For 7 crystals of space group P4/mbm that contain iodine, the table gives the lattice parameter c, mean nearest-neighbour distance and band gap, as calculated with PBE in GPAW 26.7.0. The mean atomic mass follows directly from the formula and was not calculated.

| crystal | c (Å) | mean atomic mass (u) | mean nearest-neighbour distance (Å) | band gap (eV) |
|---|---|---|---|---|
| CsPbI3 | 6.5081 | 144.2 | 3.39 | 1.544 |
| CsGeI3 | 6.0549 | 117.2 | 3.22 | 0.632 |
| KCaI3 | 6.2279 | 92.0 | 3.25 | 3.641 |
| Cs2IF | 4.2705 | 102.9 | 3.20 | 3.121 |
| KSrI3 | 6.4505 | 101.5 | 3.37 | 3.465 |
| KBaI3 | 6.7179 | 111.4 | 3.51 | 3.297 |
| Cs2HI | 4.3876 | 98.4 | 3.32 | 2.926 |

Of all entries, KBaI3 has the largest mean nearest-neighbour distance and Cs2IF the smallest: 3.51 Å and 3.20 Å. Crystals with a larger lattice parameter c mostly have a larger mean nearest-neighbour distance as well. Counterexample: CsGeI3 and Cs2HI. Lattice parameter c: 6.0549 Å and 4.3876 Å. Mean nearest-neighbour distance: 3.22 Å and 3.32 Å. So CsGeI3 has the larger lattice parameter c and yet the smaller mean nearest-neighbour distance. Down the group, the mean nearest-neighbour distance rises throughout: KCaI3 3.25 Å, KSrI3 3.37 Å, KBaI3 3.51 Å.